For 10 silver-doped crystals, the maximum atomic spin moment and maximum gap near the Fermi level were calculated with HSE06, using the unnamed plane-wave code, and are listed in the table. Structural relaxation was done beforehand, with r2SCAN.

\begin{tabular}{lrrrr}
\hline
crystal & crystal structure & defect & max. spin moment of an atom (μB) & max. gap near the Fermi level (eV) \\
\hline
BiFeO3 & R3c & Ag-doped, cell of 30 atoms & 4.07 & 1.2 \\
MgGeP2 & I-42d & Ag-doped, cell of 40 atoms & 0.14 & 1.3 \\
Mg2Zn3O5 & Imm2 & Ag-doped, cell of 30 atoms & 0.38 & 1.5 \\
ZnGeN2 & Pna2\_1 & Ag-doped, cell of 32 atoms & 0.30 & 1.8 \\
Cu2GeO4 & I4\_1/amd & Ag-doped, cell of 28 atoms & 0.76 & 2.3 \\
MgMoO4 & C2/m & Ag-doped, cell of 24 atoms & 0.56 & 2.5 \\
LaAlO3 & R-3c & Ag-doped, cell of 40 atoms & 0.89 & 3.0 \\
Al2CoO4 & spinel & Ag-doped, cell of 56 atoms & 2.62 & 4.3 \\
SiO2 & Ibam & Ag-doped, cell of 54 atoms & 0.20 & 4.6 \\
CaSO4 & Cmcm & Ag-doped, cell of 48 atoms & 0.57 & 5.7 \\
\hline
\end{tabular}

The largest maximum atomic spin moment in the table belongs to Ag-doped BiFeO3, at 4.07 μB, and the smallest to Ag-doped MgGeP2, at 0.14 μB. In this table, the maximum gap near the Fermi level and the maximum atomic spin moment show no clear relation to each other.